**Crystals of two elements: Grüneisen parameter, formation energy and elastic constant C11**

Here we collect 11 crystals of two elements. For each one the table gives the Grüneisen parameter, formation energy and elastic constant C11, calculated with PET-OMAD-S using UPET.

```
crystal             Grüneisen parameter at 300 K  formation energy (eV/atom)  C11 (GPa)
Si3Sn5 (P-43m)                             0.325                       0.128         73
CdSe (wurtzite)                            0.440                      -0.565         71
Si5C (P3m1)                                0.487                       0.237        170
SiGe (R-3m)                                0.593                       0.010        145
ZnSe (zinc blende)                         0.748                      -0.673         85
AlN (zinc blende)                          0.762                      -1.472        282
AuSb2 (Pa-3)                               1.553                      -0.087        121
Ti3Sb (Pm-3n)                              1.689                      -0.440        191
TiAl4 (I4/mmm)                             2.001                      -0.157        155
TaAs2 (I4/mmm)                             2.123                      -0.299        236
NbRh3 (Cu3Au type)                         2.334                      -0.548        391
```

On the whole, a higher elastic constant C11 goes with a larger Grüneisen parameter in this table. Expect some exceptions. An example that breaks the pattern: Si5C (elastic constant C11 170 GPa, Grüneisen parameter 0.487) and AuSb2 (elastic constant C11 121 GPa, Grüneisen parameter 1.553). Although the elastic constant C11 of Si5C is higher, its Grüneisen parameter is smaller. The 3 crystals that contain silicon have a mean Grüneisen parameter of 0.468. For the others the mean is 1.456. The Grüneisen parameter ranges from 0.325 for Si3Sn5 up to 2.334 for NbRh3.